Films with (010) faces that contain oxygen and their calculated mean nearest-neighbour distance and surface energy

We calculate the mean nearest-neighbour distance and surface energy of 19 films with (010) faces that contain oxygen with PET-MAD-S 1.6, using UPET 0.3.1, and collect the values in the table below.

```
crystal         crystal structure    film  mean nearest-neighbour distance (Å)  surface energy (J/m²)
HfO2(010)                  P2_1/c   7.7 Å                                 2.01                  2.813
MgZn2CdO4(010)               Amm2   8.0 Å                                 1.83                  2.297
SiO2(010)                  Pna2_1  10.6 Å                                 1.59                  2.137
NaCo2AgO4(010)               C2/m   7.2 Å                                 1.96                  1.770
SnO2(010)                    Pbcn   8.7 Å                                 2.00                  1.601
NbWO4(010)                   Cmmm   7.0 Å                                 1.96                  1.343
AlWO4(010)                 P2_1/c   6.8 Å                                 1.84                  1.226
GeSnO4(010)                P2_1/c   4.7 Å                                 1.86                  1.207
Cd2SnO4(010)                 Pbam  14.9 Å                                 2.11                  1.097
RhWS2O2(010)                 Cmmm  16.0 Å                                 2.11                  1.096
SrW2O6(010)                  C2/m  13.2 Å                                 1.93                  1.024
TiWO4(010)                   Cmmm  10.4 Å                                 1.93                  1.022
Sn3PbO8(010)                 Cmmm   6.9 Å                                 2.03                  0.973
V2O5(010)                    Pmmn   5.8 Å                                 1.69                  0.726
La2S2O(010)                  Pnma   4.1 Å                                 2.49                  0.640
HfTiO4(010)                P2_1/m   5.8 Å                                 1.85                  0.513
In4Te3O3(010)                  Cm   6.3 Å                                 2.30                  0.493
VTlO3(010)                   Pbcm  16.4 Å                                 1.89                  0.266
KIO3(010)                  P2_1/m   6.4 Å                                 1.98                  0.228
```

The mean nearest-neighbour distance is largest for La2S2O(010), at 2.49 Å, and smallest for SiO2(010), at 1.59 Å. Across the table, the surface energy gives no clear indication of the mean nearest-neighbour distance.